## Mean nearest-neighbour distance, density and band gap of crystals of space group Pmm2 that contain oxygen

The mean nearest-neighbour distance, density and band gap of 8 crystals of space group Pmm2 that contain oxygen are tabulated below. I obtained them from calculations with PBE, carried out in the unnamed plane-wave code. I derived the mean atomic mass from each formula. It is not an output of the calculations.

\begin{tabular}{lrrrr}
\hline
crystal & mean nearest-neighbour distance (Å) & density (g/cm³) & mean atomic mass (u) & band gap (eV) \\
\hline
SrCaNb2O6 & 2.149 & 5.1 & 41.0 & 0.000 \\
KLaZr2O6 & 2.192 & 5.2 & 45.6 & 3.302 \\
ZrHf3O8 & 2.071 & 9.1 & 62.9 & 4.435 \\
BaSrTi2O6 & 2.072 & 5.4 & 41.7 & 1.876 \\
NbAlPb2O6 & 2.039 & 8.3 & 63.0 & 1.851 \\
ZrTiPb2O6 & 2.039 & 7.5 & 64.9 & 2.398 \\
Hf11VO24 & 2.026 & 9.8 & 66.6 & 0.358 \\
BaSrSnPbO6 & 2.230 & 7.1 & 64.7 & 0.000 \\
\hline
\end{tabular}

SrCaNb2O6 and KLaZr2O6 differ little in density (5.1 g/cm³ versus 5.2 g/cm³) and clearly in band gap (0.000 eV versus 3.302 eV). Within this table, the band gap does not follow the density in either direction. Averaged over the 3 crystals that contain zirconium, the band gap is 3.378 eV, against 0.817 eV for the rest. As usual for PBE, the densities are probably slightly too low because the volumes are slightly too large.